Calculated values of the density and maximum atomic spin moment follow for 9 crystals that contain cobalt. The method is PBEsol, and the program is the unnamed code.

```
crystal,structure,density (g/cm³),max. spin moment of an atom (μB)
GdCo3Ni2,Cmmm,9.5,6.802
MnAlCo2,Heusler,7.5,2.589
Ga2CoO4,spinel,6.0,2.339
CrCo2Ge,Heusler,8.9,2.051
Co3Pt,Cmmm,13.1,1.833
Co3Cu3Sn2,R-3m,9.6,1.567
FeCoB2,Pmn2_1,7.4,1.059
La2Co3,Cmce,8.3,0.780
Al3CoCuPt,P4mm,8.6,0.527
```

The largest maximum atomic spin moment belongs to GdCo3Ni2 (6.802 μB), the smallest maximum atomic spin moment to Al3CoCuPt (0.527 μB). In this table, the density and the maximum atomic spin moment show no clear relation. For GdCo3Ni2, the density is 9.5 g/cm³ and the maximum atomic spin moment is 6.802 μB. For Co3Cu3Sn2, these are 9.6 g/cm³ and 1.567 μB. The density is nearly the same, the maximum atomic spin moment clearly is not.